# Films that contain nickel: density of states near the Fermi level and work function

We calculated the density of states near the Fermi level and work function of 10 films that contain nickel with PBEsol, using SIESTA 5.4.2, and collect the values below. Structures used here come from earlier relaxations with r2SCAN.

| crystal | crystal structure | film | DOS within 0.2 eV of the Fermi level (states/eV per atom) | work function (eV) |
|---|---|---|---|---|
| NiPdSi2(010) | Pmn2_1 | 5.4 Å | 0.67 | 4.9 |
| TaNi3(001) | Pmmn | 13.5 Å | 0.62 | 4.2 |
| AlGa8Ni6(10-11) | R-3 | 11.1 Å | 0.43 | 4.4 |
| LaNi2As2(101) | I4/mmm | 3.8 Å | 0.72 | 4.3 |
| HfNi2Si2(100) | I4/mmm | 5.6 Å | 0.75 | 4.4 |
| CoNiSi2(010) | Pmn2_1 | 10.3 Å | 0.71 | 4.8 |
| TiNiSiGe(100) | Pmn2_1 | 5.8 Å | 0.78 | 4.4 |
| Ni3Se4(001) | C2/m | 10.5 Å | 0.72 | 5.2 |
| NiSi2(311) | fluorite | 4.9 Å | 0.42 | 4.7 |
| NiCu2Ag(110) | P4mm | 3.8 Å | 0.97 | 4.7 |

The work function is largest for Ni3Se4(001) at 5.2 eV and smallest for TaNi3(001) at 4.2 eV. The work function and the density of states near the Fermi level show no clear relation in this table.